## Calculated elastic constant C12, elastic constant C44, volume per atom and elastic constant C11 across crystals of three elements

For 7 crystals of three elements, we calculated elastic constant C12, elastic constant C44, volume per atom and elastic constant C11 with r2SCAN+D3(BJ) as implemented in the unnamed plane-wave code, and the results are collected below.

| crystal | structure | C12 (GPa) | C44 (GPa) | volume per atom (Å³) | C11 (GPa) |
|---|---|---|---|---|---|
| Zn3CdTe4 | P-43m | 40.26 | 28.9 | 29.61 | 67.7 |
| GaGeTe3 | P-31m | 32.69 | 6.5 | 29.89 | 86.2 |
| InGeTe3 | P-31m | 24.92 | 8.0 | 31.95 | 77.7 |
| GaInN2 | R-3m | 162.22 | 117.3 | 10.87 | 377.0 |
| TaMoS4 | P-6m2 | 66.69 | 11.8 | 18.67 | 218.4 |
| In4Se3S | P3m1 | 23.94 | 8.8 | 28.86 | 71.9 |
| LiCuS | half-Heusler | 52.59 | 54.0 | 13.71 | 128.6 |

The volume per atom and the elastic constant C44 tend to move in opposite directions: where the volume per atom is larger, the elastic constant C44 is mostly lower. Look at Zn3CdTe4 and TaMoS4 to see that the rule is not strict: Zn3CdTe4 has a larger volume per atom (29.61 Å³ against 18.67 Å³), but a higher elastic constant C44 (28.9 GPa against 11.8 GPa).

A mean volume per atom of 30.48 Å³ holds for the 3 crystals that contain tellurium, while the rest average 18.03 Å³. The largest volume per atom in the table belongs to InGeTe3 (31.95 Å³), the smallest to GaInN2 (10.87 Å³).